The table holds 14 point defects in crystals that contain gallium. It lists their change in volume per atom, distance to the site's neighbours and maximum gap near the Fermi level. VASP 6.6.1 was used to compute these with PBEsol.

```
crystal	crystal structure	defect	change in volume (%)	mean distance to neighbours (Å)	max. gap near the Fermi level (eV)
Ga2In3P5	I-4m2	10% Te	4.5	2.76	0.61
AlGaIn3P5	R3m	11.1% Pb	1.6	2.65	0.59
AlGa5As6	Pm	Sn-doped, cell of 24 atoms	3.4	2.63	0.33
AlGa2Sb3	I-4m2	Si-doped, −1% biaxial strain in the (001) plane, cell of 30 atoms	0.7	2.62	0.29
GaIn3P4	Amm2	16.7% Sn	1.4	2.56	0.31
Ga2AsP	P-4m2	12.5% Se	0.9	2.53	0.93
Y2ScGaN4	R-3m	25% Ca	0.2	2.45	0.70
AlGaAsP	P3m1	Si-doped, cell of 36 atoms	-0.1	2.40	0.84
AlGa2As2P	P3m1	12.5% Si	0.0	2.40	0.87
Ga3InP4	R3m	Si-doped, +3% biaxial strain in the (0001) plane, cell of 32 atoms	-0.9	2.34	0.47
AlGa3P4	P-42m	16.7% Si, +2.4% biaxial strain in the (001) plane	-1.5	2.33	0.88
Al2Ga2InN5	Cm	20% C	2.8	2.02	0.78
Al5Ga3N8	P3m1	16.7% Si	-0.5	1.86	2.07
AlGaO3	C2/m	25% Si	1.0	1.67	3.06
```

AlGaO3 with 25% Si has the largest maximum gap near the Fermi level in the table, at 3.06 eV. Si-doped AlGa2Sb3 has the smallest, at 0.29 eV. The distance to the site's neighbours mostly falls as the maximum gap near the Fermi level grows. A few crystals may break this pattern.

Compare Ga2In3P5 with 10% Te with GaIn3P4 with 16.7% Sn. The maximum gap near the Fermi level is larger for Ga2In3P5 with 10% Te, at 0.61 eV against 0.31 eV. The distance to the site's neighbours of Ga2In3P5 with 10% Te, 2.76 Å, is nevertheless larger than that of GaIn3P4 with 16.7% Sn, 2.56 Å. Ga2AsP with 12.5% Se and Si-doped Ga3InP4 are also an exception. Ga2AsP with 12.5% Se has the larger maximum gap near the Fermi level, with 0.93 eV against 0.47 eV. Yet its distance to the site's neighbours is larger, with 2.53 Å against 2.34 Å.